This table holds the volume per atom, elastic constant C44 and density for 9 crystals of space group R-3m that contain nitrogen. None of it is measured: the numbers were computed with SevenNet-l3i5+D3(BJ), using SevenNet.

<table>
<tr><th>crystal</th><th>volume per atom (Å³)</th><th>C44 (GPa)</th><th>density (g/cm³)</th></tr>
<tr><td>HfSi5N8</td><td>9.1</td><td>171.15</td><td>5.63</td></tr>
<tr><td>ZrSi5N8</td><td>9.2</td><td>164.71</td><td>4.45</td></tr>
<tr><td>Sc4AlN5</td><td>10.6</td><td>128.39</td><td>4.33</td></tr>
<tr><td>HfGe5N8</td><td>10.6</td><td>117.97</td><td>7.28</td></tr>
<tr><td>Ge5SnN8</td><td>10.7</td><td>115.84</td><td>6.61</td></tr>
<tr><td>Sc4GaN5</td><td>10.9</td><td>101.10</td><td>4.88</td></tr>
<tr><td>Sc4InN5</td><td>11.5</td><td>111.32</td><td>5.26</td></tr>
<tr><td>YSc4N5</td><td>11.8</td><td>140.89</td><td>4.76</td></tr>
<tr><td>Sr2NF</td><td>18.7</td><td>31.68</td><td>4.62</td></tr>
</table>

No crystal in the table has an elastic constant C44 above that of HfSi5N8 (171.15 GPa) or below that of Sr2NF (31.68 GPa). There is a rough trend in the table: a larger volume per atom mostly comes with a lower elastic constant C44. For YSc4N5 and Ge5SnN8 the rule breaks down. The volume per atom is 11.8 Å³ for YSc4N5 and 10.7 Å³ for Ge5SnN8, while the elastic constant C44 is 140.89 GPa for YSc4N5 and 115.84 GPa for Ge5SnN8, so the elastic constant C44 of YSc4N5 is higher. Do not expect a clean trend down the group here: in Sc4AlN5 128.39 GPa, Sc4GaN5 101.10 GPa, Sc4InN5 111.32 GPa the elastic constant C44 neither rises nor falls throughout.